Change in volume per atom, substitution energy and density of states near the Fermi level for a set of point defects in crystals that contain zirconium

Calculations with PBE in VASP provided the change in volume per atom, substitution energy and density of states near the Fermi level of 12 point defects in crystals that contain zirconium, which are summarized in the table below.

| crystal | crystal structure | defect | change in volume (%) | substitution energy (eV) | DOS within 0.4 eV of the Fermi level (states/eV per atom) |
|---|---|---|---|---|---|
| Zr10Al3Sb3 | P-62m | Ge-doped, cell of 32 atoms | -0.4 | -0.903 | 0.66 |
| ZrAl3 | I4/mmm | Ga-doped, cell of 36 atoms | -0.1 | 0.018 | 0.36 |
| Zr2Ni | I4/mcm | Fe-doped, cell of 24 atoms | 0.0 | 0.623 | 1.20 |
| ZrTiN2 | R-3m | W-doped, cell of 28 atoms | 0.1 | 3.272 | 0.41 |
| ZrTi2N3 | I4/mmm | Nb-doped, cell of 30 atoms | 0.6 | 1.234 | 0.41 |
| Zr2CS | P6_3/mmc | B-doped, cell of 32 atoms | 0.7 | 0.566 | 0.22 |
| ZrMo2 | cubic Laves | Y-doped, cell of 24 atoms | 0.9 | 0.805 | 0.68 |
| ZrWN2 | P-6m2 | Mn-doped, cell of 32 atoms | 1.0 | 0.661 | 0.59 |
| Zr2CN | P4/mmm | B-doped, cell of 32 atoms | 1.2 | 2.601 | 0.22 |
| ZrNbO4 | P-4m2 | F-doped, cell of 24 atoms | 2.8 | 0.857 | 0.47 |
| ZrHf2TiN4 | P2/m | Sn-doped, cell of 32 atoms | 3.1 | 6.255 | 0.38 |
| ZrHfTiN3 | P3m1 | As-doped, cell of 24 atoms | 6.0 | 5.259 | 0.38 |

The change in volume per atom and the substitution energy tend to rise together: a larger change in volume per atom usually comes with a higher substitution energy. Against this trend, Mn-doped ZrWN2 has a larger change in volume per atom than W-doped ZrTiN2 (1.0 % versus 0.1 %), and still the substitution energy of Mn-doped ZrWN2 is lower: 0.661 eV against 3.272 eV. The largest change in volume per atom in the table belongs to As-doped ZrHfTiN3, at 6.0 %, and the smallest to Ge-doped Zr10Al3Sb3, at -0.4 %. The mean change in volume per atom is 0.8 % for the crystals outside the group of 4 that contain titanium, and 2.5 % within that group. The defect energies are for neutral defects, with atoms exchanged with the pure elements.